A table of lattice parameter c and band gap for crystals of space group Pm that contain tin

Using PW91 in SIESTA, we calculated the lattice parameter c and band gap of 7 crystals of space group Pm that contain tin, and the results are listed below.

| crystal | c (Å) | band gap (eV) |
|---|---|---|
| Cu2Ag3AuSn2 | 5.9642 | 0.0 |
| Sn2Te3Se | 7.6178 | 0.0 |
| MgScGaSnN4 | 5.9851 | 1.1 |
| Cs2SnPbBr3Cl3 | 7.8331 | 1.3 |
| Si3GeSn2N8 | 8.0163 | 1.5 |
| ZrSi3GeSnN8 | 8.0241 | 1.8 |
| KScHfSnO6 | 7.8715 | 2.4 |

The table spans lattice parameter c values from 5.9642 Å for Cu2Ag3AuSn2 up to 8.0241 Å for ZrSi3GeSnN8. A larger band gap mostly comes with a larger lattice parameter c in this table, though not in every case. Counterexample: MgScGaSnN4, band gap 1.1 eV, lattice parameter c 5.9851 Å, against Sn2Te3Se, band gap 0.0 eV, lattice parameter c 7.6178 Å. The band gap is larger for MgScGaSnN4, the lattice parameter c smaller. Band gaps from PW91 usually come out smaller than measured ones.